Below are PBE+rVV10L values of band gap, lattice parameter a and density for 7 crystals with the half-Heusler structure, obtained with VASP 6.6.1. The mean atomic mass requires no calculation beyond the formula.

\begin{tabular}{lrrrr}
\hline
crystal & mean atomic mass (u) & band gap (eV) & a (Å) & density (g/cm³) \\
\hline
ZnHF & 28 & 1.990 & 4.94 & 4.70 \\
CdHF & 44 & 2.133 & 5.36 & 5.72 \\
VCoSi & 46 & 0.561 & 5.40 & 5.80 \\
CaHF & 20 & 4.616 & 5.45 & 2.46 \\
HgHF & 74 & 0.703 & 5.49 & 8.85 \\
VMoSi & 58 & 0.000 & 5.86 & 5.77 \\
VWSi & 88 & 0.000 & 5.89 & 8.54 \\
\hline
\end{tabular}

With only one element changing down its group, the band gap goes up and down: ZnHF 1.990 eV, CdHF 2.133 eV, HgHF 0.703 eV. Mean atomic mass and band gap tend to move in opposite directions across the table. One departure: CdHF exceeds ZnHF in mean atomic mass (44 u against 28 u), while its band gap of 2.133 eV is larger than the 1.990 eV of ZnHF.